# Table of maximum atomic spin moment and maximum gap near the Fermi level for indium vacancies

These are my PBE results from CP2K for 6 indium vacancies, listing the maximum atomic spin moment and maximum gap near the Fermi level of each. The crystal structures come from a prior PBEsol relaxation.

| crystal | crystal structure | defect | max. spin moment of an atom (μB) | max. gap near the Fermi level (eV) |
|---|---|---|---|---|
| GaInO3 | Cm | In vacancy (4-fold site), cell of 29 atoms | 0.9 | 0.837 |
| Ga2InN3 | I-4m2 | In vacancy, cell of 29 atoms | 0.7 | 0.229 |
| ZnIn2Te4 | I-4 | In vacancy (site 2 of 2), cell of 34 atoms | 0.4 | 0.228 |
| AlGaIn2N4 | I-4 | In vacancy (site 1 of 2), cell of 31 atoms | 0.3 | 0.221 |
| ZnIn2Se4 | I-4 | In vacancy (site 2 of 2), −1% biaxial strain in the (001) plane, cell of 34 atoms | 0.2 | 0.738 |
| InS | – | In vacancy, sheet, cell of 35 atoms | 0.1 | 1.488 |

Of all the entries, the In vacancy in InS comes out with the largest maximum gap near the Fermi level (1.488 eV), while the smallest maximum gap near the Fermi level belongs to the In vacancy in AlGaIn2N4 (0.221 eV). For these entries the maximum gap near the Fermi level and the maximum atomic spin moment look unrelated, at least without a clear trend one way or the other.